### Films that contain magnesium: work function and density of states near the Fermi level

Below you will find 6 films that contain magnesium, together with their work function and density of states near the Fermi level. These numbers were calculated using CP2K 2026.2 and LDA. These calculations start from crystal structures that had been relaxed with another method, namely r2SCAN.

```
crystal          crystal structure    film  work function (eV)  DOS within 0.2 eV of the Fermi level (states/eV per atom)
MgAlB4(100)                   Immm   9.1 Å                 4.9                                                      0.190
MgZn2(001)                    C2/c  12.1 Å                 3.9                                                      0.264
MgAg3(111)              Cu3Au type   7.1 Å                 4.6                                                      0.456
MgGa3Ni4(10-10)               R-3m   3.6 Å                 4.1                                                      0.533
MgSc2N(10-10)             P6_3/mmc  13.9 Å                 3.2                                                      0.949
MgSc2Ga2(100)               P4/mbm   7.2 Å                 3.8                                                      0.975
```

The largest work function in this table is that of MgAlB4(100), 4.9 eV, while the smallest is that of MgSc2N(10-10), 3.2 eV. Broadly speaking, where the work function is larger, the density of states near the Fermi level is lower. Compared with MgZn2(001), MgAg3(111) has the larger work function (4.6 eV against 3.9 eV), yet its density of states near the Fermi level of 0.456 states/eV per atom is higher than the 0.264 states/eV per atom of MgZn2(001).